**Calculated band gap and effective electron mass for crystals of space group I-4m2**

Listed here are 8 crystals of space group I-4m2 with their band gap and effective electron mass. These are calculated values, obtained with r2SCAN in VASP, not measurements. Before these calculations, the structures had been relaxed with another method, PBE. The mean atomic mass is not a result of the calculations. It follows directly from the chemical formula.

| crystal | mean atomic mass (u) | band gap (eV) | electron mass (mₑ) |
|---|---|---|---|
| Zn4CdTe5 | 101 | 1.44 | 0.101 |
| Al2InP2N | 41 | 0.65 | 0.118 |
| Si3GePb4C8 | 68 | 1.02 | 0.146 |
| Mg5TeSe4 | 57 | 2.44 | 0.220 |
| Mg5Se3S2 | 42 | 3.35 | 0.250 |
| ScTaO4 | 48 | 3.15 | 0.523 |
| Sc2AlN3 | 26 | 2.49 | 0.686 |
| Zr2TiSnO8 | 40 | 3.86 | 0.789 |

As a rule, crystals with a larger effective electron mass also have a larger band gap, though the tendency is not strict. One exception is Sc2AlN3. Its effective electron mass is larger than that of Mg5Se3S2 (0.686 mₑ against 0.250 mₑ), yet its band gap is smaller (2.49 eV against 3.35 eV).